SIESTA was used with BLYP to calculate density, shear modulus and volume per atom. The calculations cover 6 crystals that contain silicon. The table below gives the results. Unlike the other values, the mean atomic mass requires no calculation. The formula determines it.

```
crystal	structure	density (g/cm³)	shear modulus (GPa)	volume per atom (Å³)	mean atomic mass (u)
Si3N4	I-43d	3.299	153.2	10.1	20.0
Si3N4	P6_3/m	3.035	123.2	11.0	20.0
NiSi	P2_13	5.917	25.0	12.2	43.4
NiSi	NiAs type	5.338	46.1	13.5	43.4
CsRbSiF6	F-43m	3.418	6.3	19.5	40.1
TiSiO4	F-43m	1.805	25.2	21.5	23.3
```

The data show an inverse tendency. A larger volume per atom generally comes with a lower shear modulus. NiSi (NiAs type) and NiSi (P2_13) are an example of an exception. Although the volume per atom of NiSi (NiAs type) is larger, at 13.5 Å³ against 12.2 Å³, its shear modulus is higher, at 46.1 GPa against 25.0 GPa.